The following table holds calculated Poisson's ratio, minimum optical phonon frequency, longitudinal speed of sound and Debye temperature for 11 crystals that contain hafnium. The calculations used MACE-MPA-0 and were run in MACE.

```
crystal,Poisson's ratio,min. optical phonon at Γ (cm⁻¹),longitudinal speed of sound (km/s),elastic Debye temperature (K)
Hf3Ti2Nb2C7 (Imm2),0.2163,100,7.573,662.71
Hf3VCN3 (Amm2),0.2616,91,6.096,512.39
Zr3Hf2C5 (R-3m),0.2177,88,7.767,654.00
Hf3MoN2 (Imm2),0.3083,88,4.906,350.37
Zr4HfCN4 (R3m),0.2602,80,7.441,607.74
HfNbO4 (P-42_1m),0.3356,75,6.319,451.51
HfTiRuN3 (P3m1),0.3340,74,4.900,373.97
HfMo2N3 (P-6m2),0.2979,64,7.047,570.00
Hf5WN6 (P4/mmm),0.3313,33,5.691,423.52
HfTiGe2 (Pmma),0.3943,28,4.370,236.49
Hf3WO8 (Pmmm),0.3209,-134,6.188,478.69
```

As a tendency, the minimum optical phonon frequency is lower in those crystals whose Poisson's ratio is higher. The tendency does not hold for HfNbO4 and Hf3WO8. Although HfNbO4 has a higher Poisson's ratio (0.3356, compared with 0.3209), its minimum optical phonon frequency is higher: 75 cm⁻¹ against -134 cm⁻¹.

Negative entries in the table denote imaginary frequencies. Their presence shows that the structure is not stable in this form.